### Results for crystals that contain zinc: minimum direct gaps

For 7 crystals that contain zinc, the minimum direct gaps were calculated with HSE06@PBE using GPAW 26.7.0, and the results are gathered in the following table. Structural relaxation had been performed earlier with rev-vdW-DF2, and the resulting crystal structures were used as they were. Unlike the other columns, the mean atomic mass is not calculated but simply follows from the formula of each crystal.

| crystal | structure | mean atomic mass (u) | minimum direct gap (eV) |
|---|---|---|---|
| ZnSn2F6 | Immm | 46.3 | 4.567 |
| ZnPbNCl | P3m1 | 80.5 | 2.693 |
| Zn2GeS3 | P3m1 | 49.9 | 2.137 |
| ZnSnO2 | P4/nmm | 54.0 | 2.106 |
| Zn2GeSe3 | P3m1 | 73.4 | 1.949 |
| Zn2PbTe3 | P3m1 | 120.1 | 1.813 |
| Zn2GeTe3 | P3m1 | 97.7 | 1.735 |

Of all the crystals listed, ZnSn2F6 shows the largest minimum direct gap (4.567 eV), while the smallest minimum direct gap belongs to Zn2GeTe3 (1.735 eV). Looking across the table, the mean atomic mass is mostly lower where the minimum direct gap is larger, even if this does not hold for every pair of crystals. The comparison between ZnPbNCl and ZnSnO2 does not fit this picture. The minimum direct gap of ZnPbNCl is 2.693 eV, larger than the 2.106 eV of ZnSnO2, but the mean atomic mass of ZnPbNCl is higher, at 80.5 u compared with 54.0 u. The series Zn2GeS3 2.137 eV, Zn2GeSe3 1.949 eV, Zn2GeTe3 1.735 eV replaces one element by its heavier counterparts in the same group, and with each replacement the minimum direct gap decreases. For the 3 crystals that contain germanium, the minimum direct gap averages 1.940 eV, whereas for the remaining crystals it averages 2.795 eV.